### Calculated elastic constant C11 and bulk modulus for crystals of two elements

What follows is a table of elastic constant C11 and bulk modulus for 15 crystals of two elements, all of it calculated with PET-MAD-S 1.6 in UPET.

| crystal | C11 (GPa) | bulk modulus (GPa) |
|---|---|---|
| LuB6 (Pm-3m) | 433.46 | 169.16 |
| Ga2O3 (R-3c) | 395.85 | 222.00 |
| SnO2 (rutile) | 251.60 | 201.48 |
| Al3Rh (Cu3Au type) | 202.55 | 133.70 |
| AlCu (NiAs type) | 167.76 | 106.70 |
| Si2Ge (P-3m1) | 156.65 | 81.39 |
| Zr2Ta (P3m1) | 156.14 | 105.30 |
| PtSn2 (fluorite) | 122.38 | 77.78 |
| Th2Al (I4/mcm) | 83.91 | 56.30 |
| Si5Sn (R32) | 75.82 | 65.92 |
| HgS (wurtzite) | 72.07 | 54.04 |
| SnP (P-3m1) | 65.00 | 40.30 |
| CaBi3 (Cu3Au type) | 50.16 | 48.55 |
| LaMg (CsCl type) | 41.01 | 33.33 |
| SrLa (WC type) | 30.45 | 15.76 |

The elastic constant C11 and the bulk modulus largely move in step: the higher the one, the higher the other, as a rule. LuB6 and Ga2O3 break the pattern. With 433.46 GPa, LuB6 has the higher elastic constant C11 (against 395.85 GPa for Ga2O3), while its bulk modulus of 169.16 GPa is lower than the 222.00 GPa of Ga2O3. The bulk moduli range from 15.76 GPa for SrLa up to 222.00 GPa for Ga2O3.